The table lists 7 crystals of space group R3m that contain selenium together with their elastic constant C33, minimum optical phonon frequency and bulk modulus, calculated with r2SCAN in GPAW.

```
crystal     C33 (GPa)  min. optical phonon at Γ (cm⁻¹)  bulk modulus (GPa)
Li3NbTe3Se      12.96                               35                8.79
NbAg3Te3Se      35.45                               42               21.83
NbAu3Te3Se      55.38                               35               31.75
NbCu3Te3Se      60.21                               64               35.45
Hg2TeSe         71.65                               18               44.05
Cd2SeS          89.58                               37               56.17
ZnCdSe2        104.82                               42               57.00
```

Each crystal occupies the same position in the ranking by bulk modulus as in the ranking by elastic constant C33. The highest bulk modulus in the table belongs to ZnCdSe2, with 57.00 GPa, and the lowest to Li3NbTe3Se, with 8.79 GPa.